Lattice parameter a, density and minimum direct gap in crystals with the rutile structure, calculated values

The table lists the lattice parameter a, density and minimum direct gap of 6 crystals with the rutile structure, calculated with PBEsol+U in SIESTA 5.4.2. The mean atomic mass is derived from the formula alone.

| crystal | a (Å) | mean atomic mass (u) | density (g/cm³) | minimum direct gap (eV) |
|---|---|---|---|---|
| SiO2 | 4.19 | 20.03 | 4.211 | 5.1 |
| NiF2 | 4.66 | 32.23 | 4.802 | 4.7 |
| GeO2 | 4.46 | 34.88 | 5.984 | 0.9 |
| ZrO2 | 4.85 | 41.07 | 5.353 | 3.5 |
| SnO2 | 4.81 | 50.24 | 6.637 | 0.3 |
| HfO2 | 4.81 | 70.16 | 9.418 | 3.8 |

The largest lattice parameter a is found for ZrO2 and the smallest for SiO2, with 4.85 Å and 4.19 Å. As a rule, the mean atomic mass is higher where the lattice parameter a is larger, with some exceptions.

ZrO2 has a larger lattice parameter a than HfO2 (4.85 Å against 4.81 Å). Its mean atomic mass, at 41.07 u, is nevertheless lower than the 70.16 u of HfO2. Down one group of the periodic table, the lattice parameter a rises at every step: SiO2 4.19 Å, GeO2 4.46 Å, SnO2 4.81 Å.